**Results for crystals of space group Cm: Poisson's ratio, shear modulus, minimum optical phonon frequency and longitudinal speed of sound**

Each of the 8 crystals of space group Cm in the table was calculated with MACE-MPA-0 in MACE, and the rows give the resulting Poisson's ratio, shear modulus, minimum optical phonon frequency and longitudinal speed of sound.

| crystal | Poisson's ratio | shear modulus (GPa) | min. optical phonon at Γ (cm⁻¹) | longitudinal speed of sound (km/s) |
|---|---|---|---|---|
| LaScTa2Se8 | 0.3087 | 15.2 | 28 | 3.07 |
| Al5CoPt | 0.3474 | 40.2 | 64 | 5.20 |
| Al5CoAg | 0.3441 | 31.2 | 61 | 5.28 |
| Y2TaSbO8 | 0.2388 | 70.6 | 84 | 5.75 |
| Si10GePb | 0.2847 | 37.5 | 54 | 5.95 |
| WSiGe | 0.2176 | 159.6 | 116 | 6.36 |
| ScNb2AlO8 | 0.3278 | 58.8 | 98 | 7.56 |
| WMo2Si5Ge | 0.2156 | 175.1 | 144 | 7.84 |

The highest shear modulus in this set belongs to WMo2Si5Ge (175.1 GPa) and the lowest to LaScTa2Se8 (15.2 GPa). As a rule, where the minimum optical phonon frequency is higher, the shear modulus is higher too. Compare Al5CoAg with Si10GePb: although Al5CoAg has the higher minimum optical phonon frequency, 61 cm⁻¹ as opposed to 54 cm⁻¹, its shear modulus (31.2 GPa) is lower than that of Si10GePb (37.5 GPa). The 3 crystals that contain germanium have a mean shear modulus of 124.1 GPa, the others one of 43.2 GPa. It should be kept in mind that some of these crystals exist only on paper, and calculations like these do not show whether they can be made.